The following table collects calculated maximum atomic orbital moment, density of states near the Fermi level and maximum atomic spin moment for 6 crystals that contain arsenic. We obtain them with PBEsol+SOC in VASP 6.6.1. PBEsol provides the relaxed crystal structures that these calculations start from. The calculations do not produce the mean atomic mass. It follows from the formula.

| crystal | structure | mean atomic mass (u) | max. orbital moment of an atom (μB) | DOS within 0.2 eV of the Fermi level (states/eV per atom) | max. spin moment of an atom (μB) |
|---|---|---|---|---|---|
| Mn3As | Pm-3n | 59.9 | 0.01 | 1.5 | 1.12 |
| Fe3As | Pm-3n | 60.6 | 0.05 | 0.7 | 2.25 |
| Co3As | Pm-3n | 62.9 | 0.08 | 1.5 | 1.36 |
| FeNiAs | P-62m | 63.2 | 0.05 | 0.8 | 1.52 |
| SrVNiAs2 | I-4m2 | 69.4 | 0.01 | 0.5 | 1.09 |
| SrMnNiAs2 | I-4m2 | 70.2 | 0.01 | 0.6 | 2.88 |

The mean atomic mass and the density of states near the Fermi level tend to move in opposite directions: a higher mean atomic mass usually comes with a lower density of states near the Fermi level. Co3As runs against this tendency: its mean atomic mass is higher than that of Fe3As (62.9 u against 60.6 u), yet its density of states near the Fermi level is higher (1.5 states/eV per atom against 0.7 states/eV per atom). Crystals that contain nickel, 3 in this table, reach a mean density of states near the Fermi level of 0.6 states/eV per atom, while the others average 1.2 states/eV per atom. Although the mean atomic mass of Co3As (62.9 u) almost equals that of FeNiAs (63.2 u), their densities of states near the Fermi level differ clearly: 1.5 states/eV per atom against 0.8 states/eV per atom.